Crystals that contain selenium: minimum direct gaps

Here are minimum direct gaps for 14 crystals that contain selenium. The calculations used GLLB-SC and were carried out in GPAW 26.7.0. The structures used here come from an earlier relaxation with PBEsol. The mean atomic mass follows directly from the formula of each crystal.

| crystal | mean atomic mass (u) | minimum direct gap (eV) |
|---|---|---|
| Pb3SeS2 (I4/mmm) | 127.4 | 0.83 |
| Cd2TeSe (Pmc2_1) | 107.8 | 1.33 |
| Cd5HgTeSe5 (Cm) | 107.1 | 0.79 |
| Cd2HgSeS2 (P3m1) | 94.8 | 0.94 |
| ZnCd2Se3 (P3m1) | 87.9 | 1.52 |
| TaCu3Se4 (P-43m) | 85.9 | 3.08 |
| ZnCdSe2 (R3m) | 83.9 | 1.57 |
| ZrSe2 (Pca2_1) | 83.1 | 1.55 |
| Zn5CdSe6 (P3m1) | 76.1 | 1.88 |
| Ti3SnSe8 (P-4) | 74.5 | 1.80 |
| MgZnTeSe (P3m1) | 74.1 | 2.91 |
| NaInSe2 (R-3m) | 73.9 | 2.52 |
| KSe (P-62m) | 59.0 | 2.35 |
| KNaSe (half-Heusler) | 47.0 | 5.33 |

Where the minimum direct gap is larger, the mean atomic mass is usually lower. TaCu3Se4 and Ti3SnSe8 are one exception to this. The minimum direct gap of TaCu3Se4 is larger (3.08 eV against 1.80 eV). Its mean atomic mass is higher (85.9 u against 74.5 u).

The minimum direct gap ranges from 0.79 eV for Cd5HgTeSe5 to 5.33 eV for KNaSe. The mean minimum direct gap is 1.34 eV for the 6 crystals that contain cadmium. For the remaining crystals it is 2.55 eV.